Calculated density and shortest interatomic distance of crystals of space group P-3m1

Listed below are 7 crystals of space group P-3m1 together with their density and shortest interatomic distance, as calculated in the unnamed code at the r2SCAN+rVV10 level.

```
crystal,density (g/cm³),shortest distance (Å)
Li2O,1.58,1.90
BaH2,4.56,2.58
W2C,16.93,2.12
Ta2N,15.69,2.17
Sr2C,3.13,2.72
CuI,6.04,2.57
Ge2Sb2Te5,6.27,2.81
```

Of the crystals listed, Ge2Sb2Te5 has the largest shortest interatomic distance (2.81 Å) and Li2O the smallest (1.90 Å). Knowing the shortest interatomic distance of a crystal here tells us little about its density.